Computed minimum direct gap, ionisation energy and electron affinity of sheets that contain iodine

Calculations with PBE+D3(BJ) in VASP gave the minimum direct gap, ionisation energy and electron affinity for 17 sheets that contain iodine, which are tabulated below.

| crystal | form | minimum direct gap (eV) | ionisation energy (eV) | electron affinity (eV) |
|---|---|---|---|---|
| Li4I2O | 3 layers | 4.6 | 6.0 | 1.7 |
| MgI2 | parallel, I over I | 3.9 | 6.3 | 2.8 |
| YIO | single layer | 3.9 | 6.2 | 2.7 |
| LaIO | single layer | 3.4 | 6.5 | 3.1 |
| CdI2O6 | 2 layers | 3.3 | 6.3 | 3.0 |
| SrPbI2Br2 | single layer | 3.2 | 6.6 | 3.8 |
| NaGeI3 | single layer | 2.9 | 6.0 | 3.2 |
| BiI3 | single layer | 2.7 | 6.5 | 3.9 |
| SbI3 | single layer | 2.3 | 6.1 | 3.9 |
| SnPb3I8 | 2 layers | 2.2 | 6.0 | 3.8 |
| HfIN | single layer | 2.2 | 5.0 | 4.0 |
| IO3 | single layer | 2.0 | 8.1 | 6.1 |
| CuI | parallel, I over Cu | 1.9 | 4.7 | 2.8 |
| Sb2S2IBr | single layer | 1.8 | 5.6 | 3.8 |
| TiPbI3Cl3 | single layer | 1.2 | 6.3 | 5.1 |
| Bi2PICl2 | 2 layers | 1.1 | 5.1 | 4.0 |
| SnPbI6 | single layer | 0.9 | 6.1 | 5.4 |

Among these crystals, the minimum direct gap was largest for Li4I2O, with 4.6 eV, and smallest for SnPbI6, with 0.9 eV. Across the table, the minimum direct gap mostly decreased where the electron affinity increased. One deviation concerned SrPbI2Br2 and CuI. Although SrPbI2Br2 had the larger electron affinity, with 3.8 eV against 2.8 eV, its minimum direct gap (3.2 eV) was larger than that of CuI (1.9 eV). For the 5 crystals that contain oxygen, the mean minimum direct gap came to 3.4 eV. For the remaining crystals it came to 2.2 eV.